# Crystals with the half-Heusler structure that contain gold and their maximum zone-centre phonon frequency without LO shift, lattice parameter a, elastic constant C12 and density

The following table gives the maximum zone-centre phonon frequency without LO shift, lattice parameter a, elastic constant C12 and density for 7 crystals with the half-Heusler structure that contain gold. Every entry is the result of a PET-OMAD-S calculation performed with UPET.

```
crystal  max. phonon at Γ, no LO shift (cm⁻¹)  a (Å)  C12 (GPa)  density (g/cm³)
LuAuSn                                  139.3  6.571       66.9           11.486
YAuPb                                   149.1  6.738       57.2           10.708
InCuAu                                  154.7  6.177       95.6           10.576
ScAuGe                                  230.1  6.197       94.2            8.778
ZrAlAu                                  262.3  6.254       97.7            8.558
ScAuSi                                  269.0  6.121      103.5            7.822
TiAlAu                                  283.1  6.045      101.2            8.172
```

No crystal in the table exceeds TiAlAu in maximum zone-centre phonon frequency without LO shift (283.1 cm⁻¹), and none falls below LuAuSn (139.3 cm⁻¹). By and large, density and maximum zone-centre phonon frequency without LO shift run against each other in this table. I note an exception in TiAlAu and ScAuSi. Although TiAlAu has a higher density (8.172 g/cm³) than ScAuSi (7.822 g/cm³), its maximum zone-centre phonon frequency without LO shift of 283.1 cm⁻¹ is higher than the 269.0 cm⁻¹ found for ScAuSi.